Density of states near the Fermi level and Fermi velocity in crystals that contain hafnium

We use FLEUR to calculate, with LDA, the density of states near the Fermi level and Fermi velocity of 14 crystals that contain hafnium. The table collects the results. The calculations start from crystal structures that PBEsol has already relaxed. We obtain the mean atomic mass from the formula alone, not from the calculations.

| crystal | DOS within 0.2 eV of the Fermi level (states/eV per atom) | mean Fermi velocity (×10⁵ m/s) | mean atomic mass (u) |
|---|---|---|---|
| HfTiCO (P4/mmm) | 0.4 | 6.2 | 63.6 |
| HfPd2 (I4/mmm) | 0.6 | 4.3 | 130.4 |
| HfIr3 (Cu3Au type) | 0.7 | 5.1 | 188.8 |
| HfCrFe2 (P4/mmm) | 1.1 | 2.2 | 85.5 |
| HfTaCN (P4/mmm) | 0.3 | 9.2 | 96.4 |
| HfTaC (R3m) | 0.6 | 4.1 | 123.8 |
| ZrHfSi2 (Pmmm) | 0.4 | 4.4 | 81.5 |
| HfN (wurtzite) | 0.7 | 3.9 | 96.2 |
| HfTaCN (R3m) | 0.3 | 7.8 | 96.4 |
| HfNbSiC (P4/mmm) | 0.4 | 5.1 | 77.9 |
| HfH2 (fluorite) | 0.4 | 2.8 | 60.2 |
| HfVCd (I4mm) | 1.0 | 2.6 | 113.9 |
| Hf2Cu (I4/mmm) | 0.5 | 4.1 | 140.2 |
| ZrHfZn (I4mm) | 1.0 | 3.4 | 111.7 |

HfTaCN (P4/mmm) has the highest Fermi velocity in the table, 9.2 ×10⁵ m/s, and HfCrFe2 has the lowest Fermi velocity, 2.2 ×10⁵ m/s. The Fermi velocity and the density of states near the Fermi level mostly move in opposite directions in this table. The tendency fails for HfIr3 against HfH2: the Fermi velocity of HfIr3 is higher (5.1 ×10⁵ m/s versus 2.8 ×10⁵ m/s), and still its density of states near the Fermi level is higher (0.7 states/eV per atom versus 0.4 states/eV per atom). Splitting the table, we find a mean Fermi velocity of 7.0 ×10⁵ m/s among the 3 crystals that contain tantalum and 4.0 ×10⁵ m/s among the remaining ones.